Here you will find 7 point defects in crystals that contain lithium, each with its maximum gap near the Fermi level and maximum atomic spin moment. None of these values are measured. They come from PBEsol calculations run in CP2K. The atomic positions and cell shapes were taken from a prior relaxation with r2SCAN.

\begin{tabular}{lrrrr}
\hline
crystal & crystal structure & defect & max. gap near the Fermi level (eV) & max. spin moment of an atom (μB) \\
\hline
LiH2N & I-4 & 12.5\% C & 1.5 & 0.98 \\
LiIO3 & P6\_3 & I vacancy, cell of 29 atoms & 1.8 & 0.10 \\
LiHS & Pmc2\_1 & H vacancy (site 1 of 2), cell of 23 atoms & 3.1 & 0.85 \\
LiF & wurtzite & O-doped, cell of 36 atoms & 5.0 & 0.95 \\
LiTaO3 & R3c & 16.7\% N & 1.7 & 0.83 \\
LiBr & wurtzite & Br interstitial, cell of 37 atoms & 3.1 & 0.43 \\
LiGaO2 & R-3m & N-doped, cell of 28 atoms & 2.6 & 0.79 \\
\hline
\end{tabular}

The maximum gap near the Fermi level and the maximum atomic spin moment do not follow each other in any clear way here.